We take 11 crystals that contain oxygen and compare their minimum direct gaps, calculated with HSE06@PBE using GPAW. Before these calculations, the structures had been relaxed with PBE. The formula alone gives the mean atomic mass. It does not depend on the calculations.

```
crystal      structure  minimum direct gap (eV)  mean atomic mass (u)
Ba7CaHf8O24      Pm-3m                      5.3                    70
SiGe3O8           P2/m                      3.7                    31
WO3          ReO3 type                      3.2                    58
Sr2TaGaO6         I4/m                      5.9                    52
KBiO2             R-3m                      2.8                    70
TaSi2BiO8        I-4m2                      3.1                    48
Cs3K3Br2O2        Fmmm                      1.9                    71
Sr2Br2O           Cmmm                      4.8                    70
Ag2CO3            C2/m                      2.0                    46
Ga4GeO8           C2/m                      3.7                    37
LaNbGe2O6         Amm2                      4.4                    47
```

Knowing the mean atomic mass here tells you little about the minimum direct gap. Cs3K3Br2O2 and Sr2Br2O have nearly the same mean atomic mass, 71 u and 70 u, but clearly different minimum direct gaps, 1.9 eV and 4.8 eV.